Overview of the calculated band gap and formation energy of crystals of space group I-42m

The band gap and formation energy reported here for 10 crystals of space group I-42m are calculated values. They were obtained with VASP 6.6.1, using PBEsol. The column for the mean atomic mass contains no calculated results, since this quantity is determined by the formula.

```
crystal      band gap (eV)  mean atomic mass (u)  formation energy (eV/atom)
Au2HgGeS4             0.00                  99.4                      -0.093
In4SnPb3              0.00                 149.9                       0.078
Zr3HfS8               0.82                  59.1                      -1.398
Ga4Sb2AsP             0.00                  78.5                      -0.192
TaNb3Ga4O16           1.81                  41.4                      -2.398
Zn2GaAgS4             1.46                  54.6                      -0.663
Al3GaTe4              0.00                  82.6                      -0.108
Hf3NbS8               0.00                  73.7                      -1.187
NbCu3S4               0.35                  51.5                      -0.544
Al4Sb2AsP             0.58                  57.2                      -0.258
```

The formation energies and mean atomic masses in the table are broadly correlated: crystals with a higher formation energy mostly show a higher mean atomic mass. An exception to this trend is NbCu3S4: its formation energy is higher than that of Zr3HfS8 (-0.544 eV/atom vs -1.398 eV/atom), yet its mean atomic mass is lower (51.5 u vs 59.1 u). Another deviation is observed for Al4Sb2AsP and Hf3NbS8. The higher formation energy is obtained for Al4Sb2AsP (-0.258 eV/atom, against -1.187 eV/atom for Hf3NbS8), but the mean atomic mass of Al4Sb2AsP, 57.2 u, is lower than the value of 73.7 u obtained for Hf3NbS8. Among the crystals in the table, 3 contain niobium. Their mean formation energy is -1.376 eV/atom, while that of the others is -0.376 eV/atom. The formation energy is highest for In4SnPb3 (0.078 eV/atom) and lowest for TaNb3Ga4O16 (-2.398 eV/atom).